Below are the volume per atom, Debye temperature, formation energy and minimum optical phonon frequency for 6 crystals of space group Pnnm. I obtained every value from PBE calculations run in VASP.

```
crystal  volume per atom (Å³)  elastic Debye temperature (K)  formation energy (eV/atom)  min. optical phonon at Γ (cm⁻¹)
InS                      26.1                          196.5                      -0.504                             38.4
RuSb2                    21.8                          352.6                      -0.232                             86.4
OsAs2                    17.4                          421.5                      -0.215                            127.7
RuAs2                    17.2                          462.2                      -0.383                            125.3
OsP2                     15.0                          547.2                      -0.538                            151.9
RuP2                     14.7                          639.2                      -0.627                            188.7
```

The Debye temperature ranges from 196.5 K for InS to 639.2 K for RuP2. Sorted by Debye temperature, the crystals come in exactly the reverse order of a sort by volume per atom, with no exception. For the series RuP2 639.2 K, RuAs2 462.2 K, RuSb2 352.6 K, in which a single element moves down its group, each step gives a smaller value of Debye temperature.

Compared with measurement, PBE usually gives slightly larger volumes and hence slightly lower densities.